### Density of states near the Fermi level and mean nearest-neighbour distance for elemental crystals

The table gives density of states near the Fermi level and mean nearest-neighbour distance for 8 elemental crystals, calculated with PBEsol in the unnamed code.

| crystal | structure | DOS within 0.2 eV of the Fermi level (states/eV per atom) | mean nearest-neighbour distance (Å) |
|---|---|---|---|
| La | hcp | 1.8 | 3.652 |
| Sn | diamond | 0.1 | 2.832 |
| W | fcc | 1.3 | 2.827 |
| Ir | I4/mmm | 1.2 | 2.642 |
| W | Ibam | 1.0 | 2.599 |
| Si | P-62m | 0.5 | 2.598 |
| Ge | Ia-3 | 0.2 | 2.454 |
| Ni | R-3m | 1.8 | 2.447 |

In this set, the density of states near the Fermi level does not follow the mean nearest-neighbour distance in any clear way. For Sn and W (fcc) the mean nearest-neighbour distance is nearly equal, 2.832 Å against 2.827 Å, whilst the density of states near the Fermi level is 0.1 states/eV per atom against 1.3 states/eV per atom.